Calculations with PBE in CP2K yield the Fermi velocity and formation energy of 13 crystals of space group P4/mmm that contain indium, which the table collects.

<table>
<tr><th>crystal</th><th>mean Fermi velocity (×10⁵ m/s)</th><th>formation energy (eV/atom)</th></tr>
<tr><td>AlIn</td><td>14.6</td><td>0.1774</td></tr>
<tr><td>AlIn3</td><td>9.9</td><td>0.0956</td></tr>
<tr><td>GaInBi2</td><td>9.6</td><td>0.0894</td></tr>
<tr><td>GaInSb2</td><td>9.3</td><td>0.1082</td></tr>
<tr><td>GaInAs2</td><td>8.5</td><td>0.1145</td></tr>
<tr><td>AgInTe2</td><td>7.4</td><td>−0.1515</td></tr>
<tr><td>LiInO</td><td>7.4</td><td>−1.1078</td></tr>
<tr><td>InTlSeS</td><td>7.1</td><td>−0.3356</td></tr>
<tr><td>NaInSe</td><td>6.5</td><td>−0.4648</td></tr>
<tr><td>LiInS</td><td>6.3</td><td>−0.5948</td></tr>
<tr><td>ZrZn2In</td><td>6.0</td><td>−0.3010</td></tr>
<tr><td>NaInO</td><td>5.3</td><td>−0.9054</td></tr>
<tr><td>TiIn</td><td>3.5</td><td>−0.1616</td></tr>
</table>

- With 14.6 ×10⁵ m/s, AlIn has the highest Fermi velocity of all, while the Fermi velocity of TiIn, 3.5 ×10⁵ m/s, is the lowest in the table.
- The formation energy and the Fermi velocity mostly rise together: crystals with a higher formation energy usually show a higher Fermi velocity.
- TiIn and LiInO depart from this pattern. The formation energy is higher for TiIn (−0.1616 eV/atom) than for LiInO (−1.1078 eV/atom), yet the Fermi velocity of TiIn, at 3.5 ×10⁵ m/s, is lower than the 7.4 ×10⁵ m/s found for LiInO.
- The series GaInAs2 8.5 ×10⁵ m/s, GaInSb2 9.3 ×10⁵ m/s, GaInBi2 9.6 ×10⁵ m/s replaces one element by the next one down its group, and each replacement raises the Fermi velocity.